Calculated here with MACE-MPA-0 in MACE: outward shift of the neighbours, defect formation energy and maximum shift of a host atom of 10 point defects in crystals that contain germanium, one row per crystal.

| crystal | crystal structure | defect | mean outward shift of neighbours (Å) | defect formation energy (eV) | max. shift of a host atom (Å) |
|---|---|---|---|---|---|
| Si2Ge3C | P3m1 | Si-on-C antisite, cell of 24 atoms | 0.264 | -1.555 | 0.31 |
| FeGe | P2_13 | Ge-on-Fe antisite, cell of 32 atoms | 0.072 | 1.881 | 0.23 |
| HfGeO4 | Cmmm | Hf vacancy, −0.8% biaxial strain in the (010) plane, cell of 23 atoms | 0.049 | 14.968 | 0.20 |
| WSiGe | I4mm | W-on-Ge antisite, cell of 27 atoms | 0.002 | 1.457 | 0.08 |
| Si3GeO8 | P-4 | Si vacancy (site 1 of 2), cell of 23 atoms | -0.042 | 15.672 | 0.50 |
| SiGe4C | P3m1 | Si-on-Ge antisite (site 3 of 4), cell of 24 atoms | -0.049 | -0.097 | 0.07 |
| Si2GeN4 | P2_1/m | N vacancy (site 1 of 4), cell of 27 atoms | -0.071 | 3.645 | 0.25 |
| Si4Ge | R3m | Si vacancy (site 3 of 8), cell of 29 atoms | -0.309 | 2.166 | 0.32 |
| Si3Ge2SnC2 | R3m | Ge vacancy (3-fold site), cell of 31 atoms | -0.409 | 0.751 | 0.44 |
| SiGe6Sn | P3m1 | Sn vacancy, cell of 31 atoms | -0.443 | 1.147 | 0.51 |

Looking down the defect formation energy column, the values run from -1.555 eV for the Si-on-C antisite in Si2Ge3C to 15.672 eV for the Si vacancy in Si3GeO8. For this set, maximum shift of a host atom shows no obvious dependence on defect formation energy. Those that contain carbon, 3 in number, average a defect formation energy of -0.300 eV. For the other crystals the mean is 5.848 eV. Defect energies are for neutral defects, with atoms exchanged with the pure elements.